We calculate density of states near the Fermi level, lattice parameter c and formation energy for 8 crystals of space group P-6 that contain germanium with PBEsol, using Quantum ESPRESSO, and list them below. Unlike the other values, the mean atomic mass follows directly from the formula. These calculations do not show whether all of these crystals can be made. Some exist only on paper.

| crystal | DOS within 0.2 eV of the Fermi level (states/eV per atom) | c (Å) | mean atomic mass (u) | formation energy (eV/atom) |
|---|---|---|---|---|
| TaCo6SiGe | 1.1 | 2.643 | 71 | -0.136 |
| TaNi6SiGe | 0.5 | 2.680 | 70 | -0.297 |
| Ni6SiGe2 | 0.4 | 2.777 | 58 | -0.428 |
| TaIr6SiGe | 0.7 | 2.782 | 159 | -0.244 |
| TaPt6SiGe | 0.3 | 3.322 | 161 | -0.448 |
| Ni3Pd3Si2Ge | 0.2 | 3.465 | 69 | -0.627 |
| Pt6SiGe2 | 0.2 | 3.493 | 149 | -0.468 |
| Ti3Co3SiGe2 | 0.8 | 3.727 | 55 | -0.715 |

Sorting by lattice parameter c roughly reverses the order by formation energy: the larger the lattice parameter c, the lower the formation energy, on the whole. Not every pair follows the rule. The lattice parameter c of TaIr6SiGe is larger than that of TaNi6SiGe, 2.782 Å against 2.680 Å, yet its formation energy, -0.244 eV/atom, is higher than that of TaNi6SiGe, -0.297 eV/atom.